Computed change in volume per atom and substitution energy of point defects in crystals that contain sulfur

This table gives the change in volume per atom and substitution energy of 11 point defects in crystals that contain sulfur. The values are results of calculations with PBEsol in VASP.

```
crystal     crystal structure                      defect  change in volume (%)  substitution energy (eV)
CdZnS2                    R3m  Cu-doped, cell of 28 atoms                  −0.9                     1.787
Co2CuS4                spinel  Ag-doped, cell of 28 atoms                   2.2                     0.793
MgZn3Se2S2               P3m1  Cu-doped, cell of 32 atoms                  −0.8                     1.445
CsRbSCl6                F-43m  Ga-doped, cell of 36 atoms                  −0.4                    −2.657
Cu2GeSe2S              Cmc2_1   P-doped, cell of 36 atoms                  −0.3                     0.343
Cd4TeSe2S                P3m1  Hg-doped, cell of 32 atoms                   0.2                     0.787
AlAgS2                   P3m1  Cd-doped, cell of 36 atoms                   1.0                     2.595
Zn4SeS3                 P-43m  Fe-doped, cell of 32 atoms                  −0.3                     1.619
Rh3Sn2S2                 R-3m   P-doped, cell of 28 atoms                  −0.3                     0.166
Mg2Zn3HgS6               P3m1  Li-doped, cell of 36 atoms                  −0.1                     0.224
Zn2CdTeS2                P3m1  Cl-doped, cell of 36 atoms                   2.3                     0.856
```

Here the change in volume per atom does not follow the substitution energy in any clear way. The substitution energy reaches its maximum for Cd-doped AlAgS2 and its minimum for Ga-doped CsRbSCl6. The two values are 2.595 eV and −2.657 eV. The defects are neutral. Their energies refer to atoms exchanged with the pure elements.